## Films that contain nitrogen and their work function and surface energy

This table contains 8 films that contain nitrogen. Their work function and surface energy were computed with LDA in CP2K.

| crystal | crystal structure | film | work function (eV) | surface energy (J/m²) |
|---|---|---|---|---|
| Ti4CN3(010) | C2/m | 4.5 Å | 3.8 | 3.7 |
| B2PN(11-20) | R3m | 4.3 Å | 5.7 | 1.4 |
| V2CN(110) | P4/mmm | 8.3 Å | 4.5 | 1.6 |
| TiN(110) | rock salt | 7.4 Å | 3.4 | 3.4 |
| ZrN(110) | rock salt | 11.4 Å | 3.2 | 3.1 |
| Ti2N(001) | I4_1/amd | 10.9 Å | 3.7 | 2.4 |
| CdCN2(10-10) | R-3m | 5.1 Å | 5.1 | 1.1 |
| B6AsP2N3(10-10) | P31m | 4.3 Å | 5.5 | 0.8 |

In most cases, the surface energy is lower where the work function is larger. The tendency is not followed by Ti4CN3(010) and ZrN(110). Although the work function of Ti4CN3(010) is larger (3.8 eV against 3.2 eV), its surface energy is higher than that of ZrN(110) (3.7 J/m² against 3.1 J/m²).

The 3 crystals that contain titanium have a mean surface energy of 3.2 J/m², against 1.6 J/m² for the remaining ones. Values of surface energy extend from 0.8 J/m², calculated for B6AsP2N3(10-10), up to 3.7 J/m², calculated for Ti4CN3(010).